# Computed mean nearest-neighbour distance and formation energy for crystals that contain gallium

For this numerical experiment the mean nearest-neighbour distance and formation energy of 13 crystals that contain gallium were calculated with PBEsol, using Quantum ESPRESSO, and the results are collected in the following table. Unlike the other columns, the mean atomic mass was not calculated but derived from the formula of each crystal.

```
crystal              mean nearest-neighbour distance (Å)  formation energy (eV/atom)  mean atomic mass (u)
ScAl2GaO6 (P-3m1)                                  1.903                     −2.9043                  26.5
Al2GaSbN4 (Pm)                                     1.940                     −0.5621                  37.7
LaAlGa2O6 (R3)                                     1.976                     −2.5354                  40.1
Ba2Ga2HgO6 (R-3m)                                  1.996                     −1.7620                  64.6
Al2Ga3Sb3N2 (Imm2)                                 2.160                     −0.1074                  65.6
Ga7P5N2 (R3m)                                      2.185                     −0.2739                  47.9
YScGa2N4 (R-3m)                                    2.204                     −1.0015                  41.2
YSc2Ga2N5 (R3m)                                    2.208                     −1.2136                  38.8
GaW3N (Pm-3m)                                      2.209                      0.0148                 127.0
Ga2In2AsP3 (Pmm2)                                  2.428                     −0.2691                  67.1
Al4Ga2SbAs5 (P3m1)                                 2.475                     −0.3114                  62.0
Sc3Al3Ga2Ru (P-62m)                                2.640                     −0.6762                  50.7
GaPt3 (Cu3Au type)                                 2.748                     −0.4548                 163.7
```

The formation energy spans a range from −2.9043 eV/atom for ScAl2GaO6 up to 0.0148 eV/atom for GaW3N. On the whole, the mean atomic mass is higher where the formation energy is higher, even if not every pair of crystals follows this pattern. Not all crystals follow the trend, as Al2GaSbN4 and Ba2Ga2HgO6 show. The formation energy is higher for Al2GaSbN4 (−0.5621 eV/atom versus −1.7620 eV/atom), but the mean atomic mass of Al2GaSbN4, 37.7 u, is lower than that of Ba2Ga2HgO6, 64.6 u. If only the 3 crystals that contain oxygen are considered, the average formation energy is −2.4006 eV/atom, whereas the other crystals give an average of −0.4855 eV/atom.